For 8 crystals of three elements, the mean nearest-neighbour distance and formation energy were calculated with PBEsol using GPAW, and the results are given below. The mean atomic mass was not calculated with the method above. It follows from the chemical formula.

| crystal | structure | mean nearest-neighbour distance (Å) | formation energy (eV/atom) | mean atomic mass (u) |
|---|---|---|---|---|
| SiPb2C | R3m | 2.393 | 1.08 | 114 |
| Si2GeSn | Pmm2 | 2.450 | 0.10 | 62 |
| Cu2TeSe | P3m1 | 2.417 | -0.06 | 83 |
| NbWMo2 | P2/m | 2.731 | -0.07 | 117 |
| Zr3Nb3Hg2 | R32 | 2.758 | -0.08 | 119 |
| NbCu3S4 | P-43m | 2.318 | -0.63 | 51 |
| HfSnS4 | P-4m2 | 2.501 | -0.82 | 71 |
| Na2GeO3 | Cmc2_1 | 1.942 | -1.80 | 28 |

The mean nearest-neighbour distance and the mean atomic mass tend to rise together: a larger mean nearest-neighbour distance usually goes with a higher mean atomic mass. Si2GeSn goes against this tendency: its mean nearest-neighbour distance is larger than that of SiPb2C (2.450 Å against 2.393 Å), yet its mean atomic mass is lower (62 u against 114 u).